## Band gaps of crystals that contain cadmium

The following table collects calculated band gaps for 15 crystals that contain cadmium. We obtain them with r2SCANh in VASP. HSE06 provides the relaxed crystal structures that these calculations start from. We take the mean atomic mass from the chemical formula. No calculation is needed for it.

| crystal | structure | mean atomic mass (u) | band gap (eV) |
|---|---|---|---|
| MgZn2CdS4 | I-42m | 49 | 3.21 |
| AlGa2Cd3Sb3Te3 | Cm | 104 | 1.09 |
| Cd4Te3Se | Cm | 114 | 1.40 |
| CdPb4Te5 | C2/m | 158 | 0.88 |
| CdCu2I4 | I-42m | 107 | 2.46 |
| Cd2CuAg3I8 | C2 | 116 | 2.63 |
| Cd4TeSeS2 | Cm | 90 | 1.38 |
| CdAg2I4 | I-42m | 119 | 2.93 |
| Cd2Cu3AgI8 | C2 | 110 | 2.49 |
| Cd4Te2SeS | Cm | 102 | 1.39 |
| Cd4SeS3 | Cm | 78 | 1.94 |
| CdTe | wurtzite | 120 | 1.69 |
| AlCdSbTe | R3m | 97 | 1.91 |
| Al2GaCd3Sb3Te3 | Cm | 101 | 1.50 |
| CdCuAgI4 | I-4 | 113 | 2.56 |

The mean atomic mass does not follow the band gap in any clear way here. Crystals that contain tellurium, 8 in this table, reach a mean band gap of 1.41 eV, while the others average 2.60 eV.